# Data on surface energy and mean nearest-neighbour distance for films that contain indium

The table lists surface energy and mean nearest-neighbour distance for 11 films that contain indium, calculated with PET-OMat-S in UPET 0.3.1.

| crystal | crystal structure | film | surface energy (J/m²) | mean nearest-neighbour distance (Å) |
|---|---|---|---|---|
| InTe(110) | rock salt | 6.7 Å | 0.3 | 3.077 |
| In2AsP(11-20) | R-3m | 7.8 Å | 0.5 | 2.663 |
| AlIn2SbP2(010) | Imm2 | 8.5 Å | 0.5 | 2.542 |
| In2Ni3Bi2(001) | C2/m | 10.4 Å | 0.7 | 2.598 |
| GaIn5Pt3(100) | I-4m2 | 6.8 Å | 0.7 | 2.715 |
| In2Ni(100) | I4/mcm | 9.5 Å | 0.7 | 2.651 |
| Cr2In(110) | I4/mmm | 8.5 Å | 1.3 | 2.542 |
| InN(110) | zinc blende | 14.3 Å | 1.3 | 2.157 |
| GaIn2N3(100) | Cmc2_1 | 10.4 Å | 1.4 | 2.026 |
| AlGaIn2N4(010) | Cm | 5.0 Å | 1.5 | 1.937 |
| Sc2AlInN4(11-20) | R-3m | 7.9 Å | 2.1 | 2.083 |

Of all entries, InTe(110) has the largest mean nearest-neighbour distance, 3.077 Å, and AlGaIn2N4(010) the smallest mean nearest-neighbour distance, 1.937 Å. The table shows a tendency for the surface energy to be lower in crystals whose mean nearest-neighbour distance is larger. The tendency does not hold in every case. Compare GaIn5Pt3(100) and AlIn2SbP2(010): the former has the larger mean nearest-neighbour distance (2.715 Å against 2.542 Å), but its surface energy is higher (0.7 J/m² against 0.5 J/m²).